The table below lists the electron affinity and minimum direct gap of 9 sheets that contain iodine, all of which I calculated with r2SCAN+rVV10 in VASP 6.6.1. The structures used here had been relaxed beforehand with PBE+D3(BJ), not with the method of the calculations themselves.

```
crystal          form  electron affinity (eV)  minimum direct gap (eV)
SnPbI6       2 layers                   5.420                    1.002
InAgI4       2 layers                   4.980                    0.978
NbIBrO       2 layers                   4.495                    1.118
SbAsI6       2 layers                   3.965                    2.207
SbI3         3 layers                   3.906                    2.272
AgI          3 layers                   3.901                    1.852
BiI3         2 layers                   3.889                    2.782
AuI          2 layers                   3.325                    2.074
Li4I2O   single layer                   1.118                    5.342
```

I see a general tendency for the electron affinity to be smaller in crystals whose minimum direct gap is larger. The tendency does not hold for SbAsI6 and AgI: with 2.207 eV the minimum direct gap of SbAsI6 is larger than the 1.852 eV of AgI, while the electron affinity of SbAsI6, 3.965 eV, is larger than that of AgI, 3.901 eV. I find the largest minimum direct gap for Li4I2O and the smallest for InAgI4, at 5.342 eV and 0.978 eV respectively.